**Computed elastic constant C44, transverse speed of sound, density and lattice parameter a for crystals of space group R3m that contain nitrogen**

The table lists the elastic constant C44, transverse speed of sound, density and lattice parameter a of 9 crystals of space group R3m that contain nitrogen, calculated with PET-OMAD-S+D3(BJ) in UPET 0.3.1.

| crystal | C44 (GPa) | transverse speed of sound (km/s) | density (g/cm³) | a (Å) |
|---|---|---|---|---|
| ScAl2GaN4 | 140 | 5.7 | 5.13 | 2.9580 |
| Y2Sc2AlN5 | 139 | 5.1 | 5.26 | 3.2006 |
| YAl2InN4 | 114 | 4.6 | 6.15 | 3.1112 |
| Sc2AlIn2N5 | 102 | 4.3 | 6.35 | 3.1446 |
| Y2Al2In3N7 | 98 | 3.8 | 6.91 | 3.2107 |
| Ga6InN7 | 74 | 3.7 | 6.38 | 3.2067 |
| MgSnN2 | 45 | 3.3 | 5.17 | 3.3823 |
| YInB2N4 | 25 | 3.2 | 5.49 | 2.8116 |
| Al4B3As6N | 30 | 3.1 | 4.34 | 3.5475 |

Where the elastic constant C44 is higher, the transverse speed of sound is mostly higher too. Al4B3As6N departs from this tendency: its elastic constant C44 is higher than that of YInB2N4 (30 GPa against 25 GPa), yet its transverse speed of sound is lower (3.1 km/s against 3.2 km/s). Averaged over the 3 crystals that contain scandium, the transverse speed of sound is 5.0 km/s, compared with 3.6 km/s for the rest. The highest transverse speed of sound belongs to ScAl2GaN4 (5.7 km/s), the lowest to Al4B3As6N (3.1 km/s).